# Calculated effective electron mass, density and minimum direct gap for crystals of space group P4/mmm

Calculated with optB88-vdW in VASP 6.6.1, the effective electron mass, density and minimum direct gap of 6 crystals of space group P4/mmm are listed here.

| crystal | electron mass (mₑ) | density (g/cm³) | minimum direct gap (eV) |
|---|---|---|---|
| Cs2SnPbCl6 | 0.238 | 3.79 | 1.345 |
| NaLaTi2O6 | 0.654 | 4.96 | 2.140 |
| Ba2ZrTiO6 | 0.725 | 6.01 | 1.960 |
| Tl2BrCl | 0.257 | 7.24 | 1.901 |
| NaLaHf2O6 | 1.432 | 7.44 | 3.692 |
| HfPbSO2 | 0.186 | 8.54 | 1.589 |

No clear link between minimum direct gap and density appears here. Density ranges from 3.79 g/cm³ for Cs2SnPbCl6 to 8.54 g/cm³ for HfPbSO2.